## Crystals of three elements: Young's modulus, density and elastic constant C11

The table below lists the Young's modulus, density and elastic constant C11 of 7 crystals of three elements. All values were calculated with r2SCAN in GPAW.

```
crystal  structure  Young's modulus (GPa)  density (g/cm³)  C11 (GPa)
InAlSb2       P3m1                   68.2             5.00         88
Li2CuSn      F-43m                   91.6             5.27         82
Ga2SbAs      P-4m2                   98.5             5.42        122
ZnCdTe2       P3m1                   48.0             5.68         67
ZrAlCu2    Heusler                  142.9             6.81        189
LiCrRu2    Heusler                  220.7             8.89        328
Hf3TaC4      Pm-3m                  502.9            13.09        572
```

Crystals with a higher Young's modulus mostly have a higher density as well, although this is a tendency and not a strict rule. Li2CuSn departs from this tendency: its Young's modulus is higher than that of ZnCdTe2 (91.6 GPa against 48.0 GPa), yet its density is lower (5.27 g/cm³ against 5.68 g/cm³). Hf3TaC4 has the highest density in the table (13.09 g/cm³), while the lowest density belongs to InAlSb2 (5.00 g/cm³).